# Overview of oxygen-doped crystals that contain boron with calculated maximum atomic spin moment and change in volume per atom

The table lists the maximum atomic spin moment and change in volume per atom of 9 oxygen-doped crystals that contain boron, calculated with PBEsol in VASP.

```
crystal,crystal structure,defect,max. spin moment of an atom (μB),change in volume (%)
Sr2BBrN2,R-3m,"O-doped, cell of 24 atoms",0.221,-3.576
Li3BN2,I4_1/amd,"O-doped, cell of 24 atoms",0.109,-1.723
BP,zinc blende,"O-doped, cell of 54 atoms",0.237,-1.027
TaFeB,P-62m,"O-doped, cell of 27 atoms",0.409,0.537
AlB5N6,R3,"O-doped, cell of 48 atoms",0.316,0.548
B6PN5,R3,"O-doped, cell of 48 atoms",0.366,1.132
B3PN2,Cm,"O-doped, cell of 36 atoms",0.311,1.206
MnB2,P6/mmm,"O-doped, cell of 24 atoms",2.102,1.604
Co2B,I4/mcm,"O-doped, cell of 24 atoms",1.139,1.708
```

Ranking the crystals by change in volume per atom and by maximum atomic spin moment gives broadly similar orders, with a larger change in volume per atom usually meaning a larger maximum atomic spin moment. Counter to this tendency, the maximum atomic spin moment of O-doped B3PN2 (0.311 μB) is smaller than that of O-doped TaFeB (0.409 μB), even though the change in volume per atom of O-doped B3PN2 is larger (1.206 % vs 0.537 %). The change in volume per atom ranges from -3.576 % for O-doped Sr2BBrN2 to 1.708 % for O-doped Co2B.